## Point defects in crystals that contain indium: outward shift of the neighbours and maximum shift of a host atom

Calculated values of outward shift of the neighbours and maximum shift of a host atom are reported here for 10 point defects in crystals that contain indium. All calculations used PET-OMat-S+D3(BJ) as implemented in UPET.

```
crystal        crystal structure                                                                  defect  mean outward shift of neighbours (Å)  max. shift of a host atom (Å)
GaIn3Se2S2                   R3m  Ga vacancy, +2.4% biaxial strain in the (0001) plane, cell of 31 atoms                                 0.269                          1.232
Sc2Zn2GaInO8                  Cm                              Sc vacancy (site 1 of 2), cell of 27 atoms                                 0.140                          0.361
Ga9In3Te2SeS9               P31m                        Ga-on-S antisite (site 2 of 4), cell of 24 atoms                                 0.126                          0.284
GaInO3                       R-3                                     In-on-Ga antisite, cell of 40 atoms                                 0.118                          0.154
YSc2InN4                    Pmm2                        Y-on-Sc antisite (site 1 of 2), cell of 32 atoms                                 0.063                          0.070
Cs2InAgCl6                 Fm-3m                                            Cs vacancy, cell of 29 atoms                                 0.052                          0.086
GaInAg2O4                   P2/m                       Ga-on-Ag antisite (site 2 of 2), cell of 32 atoms                                -0.064                          0.074
AlInBiSb                     R3m                                     Al-on-Sb antisite, cell of 28 atoms                                -0.142                          0.182
InP                  zinc blende                                      P-on-In antisite, cell of 32 atoms                                -0.244                          0.244
AlInSbP                      R3m                                            In vacancy, cell of 27 atoms                                -0.322                          0.490
```

No clear relation between maximum shift of a host atom and outward shift of the neighbours is seen in this table. The Ga vacancy in GaIn3Se2S2 has the largest outward shift of the neighbours, at 0.269 Å. The In vacancy in AlInSbP has the smallest, at -0.322 Å. Separating the 5 crystals that contain gallium from the others gives mean outward shifts of the neighbours of 0.118 Å and -0.119 Å, respectively.